For 9 sulfur-doped crystals that contain nitrogen, the change in volume per atom, substitution energy and distance to the site's neighbours were calculated with PET-OMat-S, using UPET, and are given in the following table.

| crystal | crystal structure | defect | change in volume (%) | substitution energy (eV) | mean distance to neighbours (Å) |
|---|---|---|---|---|---|
| ScAlN2 | R-3m | S-doped, cell of 28 atoms | 4.7 | 2.3 | 2.388 |
| YScInN3 | Cm | S-doped, cell of 24 atoms | 4.5 | 0.8 | 2.551 |
| GeSn2N4 | Pm | S-doped, cell of 28 atoms | 4.1 | 0.7 | 2.452 |
| HfTi7N4 | Amm2 | S-doped, cell of 24 atoms | 4.1 | 1.9 | 2.281 |
| NbN | I4_1md | S-doped, cell of 36 atoms | 2.3 | 2.0 | 2.372 |
| ZrHf7CN7 | Cm | S-doped, cell of 32 atoms | 2.9 | 2.2 | 2.455 |
| Ge3N4 | P6_3/m | S-doped, cell of 28 atoms | 4.4 | 1.7 | 2.265 |
| TaNb4N5 | P-6m2 | S-doped, cell of 40 atoms | 2.1 | 2.5 | 2.365 |
| Al2Ga2PN3 | P3m1 | S-doped, cell of 32 atoms | 0.3 | −0.9 | 2.314 |

No systematic dependence of the distance to the site's neighbours on the substitution energy can be discerned among the crystals listed. The highest substitution energy in the table belongs to S-doped TaNb4N5, with 2.5 eV, and the lowest to S-doped Al2Ga2PN3, with −0.9 eV. Each defect is neutral, and its energy is computed for atoms exchanged with the pure elements.